# Exercise on crystals of space group I-42m: band gaps

For this exercise we calculated the band gaps of 11 crystals of space group I-42m with LAK, using VASP, and collected the results in the table. The structures used here were not relaxed with the same method: they had been relaxed with PBEsol beforehand. The mean atomic mass is included for comparison. It is taken from the formula and does not depend on the calculations.

| crystal | mean atomic mass (u) | band gap (eV) |
|---|---|---|
| CaLi2SiO4 | 18.25 | 6.343 |
| K3TaO8 | 35.52 | 4.022 |
| NaHf2BiO6 | 68.49 | 2.993 |
| NaLaTi2O6 | 35.36 | 2.734 |
| SrSn2PbO6 | 62.82 | 2.539 |
| Mg2GaCuS4 | 38.76 | 2.362 |
| NaAg2PS4 | 49.74 | 2.352 |
| LiAg2PS4 | 47.74 | 2.261 |
| KAg2PS4 | 51.76 | 2.090 |
| Al4Bi2SbP | 84.83 | 1.026 |
| VAu4O4 | 100.31 | 0.000 |

Compare the band gap with the mean atomic mass: where the first is larger, the second is usually lower. A counterexample is found in NaHf2BiO6 and LiAg2PS4: 2.993 eV against 2.261 eV in band gap, so NaHf2BiO6 has the larger band gap, but 68.49 u against 47.74 u in mean atomic mass, so its mean atomic mass is higher. In the series LiAg2PS4 2.261 eV, NaAg2PS4 2.352 eV, KAg2PS4 2.090 eV, one element moves down its group of the periodic table, but the band gap neither rises nor falls all the way. A calculation like this cannot show that a crystal can be made, and some of the crystals listed have so far existed only on paper.